# Properties of crystals that contain phosphorus: volume per atom and formation energy

The table lists the volume per atom and formation energy of 10 crystals that contain phosphorus, as calculated with MACE-MPA-0+D3(BJ) in MACE 0.3.16. Unlike the other columns, the mean atomic mass follows from the formula alone.

| crystal | mean atomic mass (u) | volume per atom (Å³) | formation energy (eV/atom) |
|---|---|---|---|
| Mg3AsP (P-42m) | 36 | 22.01 | −0.45 |
| AgSbP2Se6 (C2) | 77 | 25.18 | −0.16 |
| In2AsP (Ama2) | 84 | 27.20 | −0.18 |
| BaNa2MgPNO8 (P3) | 27 | 12.09 | −2.11 |
| Al2GaBP4 (Pm) | 32 | 17.89 | −0.31 |
| In5AsP4 (Imm2) | 77 | 26.43 | −0.18 |
| AlIn3P4 (P3m1) | 62 | 24.37 | −0.25 |
| AsPO4 (Pnma) | 28 | 12.93 | −1.91 |
| In4Sb3P (P-43m) | 107 | 32.30 | −0.06 |
| Al2GaAs2P (Cm) | 51 | 21.89 | −0.44 |

Of the listed crystals, In4Sb3P has the largest volume per atom, at 32.30 Å³, and BaNa2MgPNO8 the smallest, at 12.09 Å³. In general, the volume per atom is larger where the mean atomic mass is higher. Not all crystals follow this pattern. For Al2GaAs2P, the mean atomic mass is 51 u and thus higher than the 36 u of Mg3AsP, while the volume per atom of Al2GaAs2P (21.89 Å³) is smaller than that of Mg3AsP (22.01 Å³). Among the listed crystals, 4 contain indium. Their mean volume per atom is 27.57 Å³, compared with 18.66 Å³ for the rest.